## Point defects in crystals that contain carbon compared by maximum shift of a host atom, outward shift of the neighbours and density of states near the Fermi level

This table summarises the maximum shift of a host atom, outward shift of the neighbours and density of states near the Fermi level of 12 point defects in crystals that contain carbon. The values are not measured but were calculated with PBEsol in VASP 6.6.1.

| crystal | crystal structure | defect | max. shift of a host atom (Å) | mean outward shift of neighbours (Å) | DOS within 0.4 eV of the Fermi level (states/eV per atom) |
|---|---|---|---|---|---|
| Ta2VC3 | P-3m1 | Ta vacancy, cell of 23 atoms | 0.13 | 0.02 | 0.3 |
| Zr5CN4 | C2/m | Zr vacancy (next to 6 N), cell of 29 atoms | 0.13 | 0.12 | 0.2 |
| Si6GeC3 | Cm | Si vacancy (site 6 of 6), cell of 29 atoms | 0.42 | 0.31 | 0.2 |
| Zr2TaC3 | P-3m1 | C vacancy (next to 3 Ta and 3 Zr), cell of 23 atoms | 0.09 | 0.07 | 0.3 |
| MoSiC2 | P-4m2 | Si vacancy, cell of 31 atoms | 0.39 | 0.39 | 0.5 |
| Nb3MoCN2 | I4mm | Nb vacancy (5-fold site), cell of 34 atoms | 0.10 | 0.00 | 0.5 |
| TaNbC2 | R-3m | Ta vacancy, cell of 27 atoms | 0.11 | 0.04 | 0.3 |
| W4MoC5 | Cm | C vacancy (site 5 of 5), cell of 29 atoms | 0.04 | 0.02 | 0.3 |
| Ta4NbC5 | R-3m | Nb vacancy, cell of 39 atoms | 0.07 | 0.03 | 0.3 |
| Hf2TiCN2 | P-3m1 | N vacancy, cell of 23 atoms | 0.11 | 0.07 | 0.3 |
| Si4SnC | Imm2 | Si-on-C antisite, cell of 30 atoms | 0.39 | 0.34 | 0.2 |
| NbSiC2 | P6_3mc | Si vacancy, cell of 31 atoms | 0.22 | 0.18 | 0.4 |

The maximum shift of a host atom and the outward shift of the neighbours rise together in most cases, though not in every pair of crystals. One departure concerns the Ta vacancy in Ta2VC3 and the C vacancy in Zr2TaC3. With a maximum shift of a host atom of 0.13 Å, the Ta vacancy in Ta2VC3 exceeds the C vacancy in Zr2TaC3 (0.09 Å), while its outward shift of the neighbours, at 0.02 Å, is smaller than that of the C vacancy in Zr2TaC3, at 0.07 Å.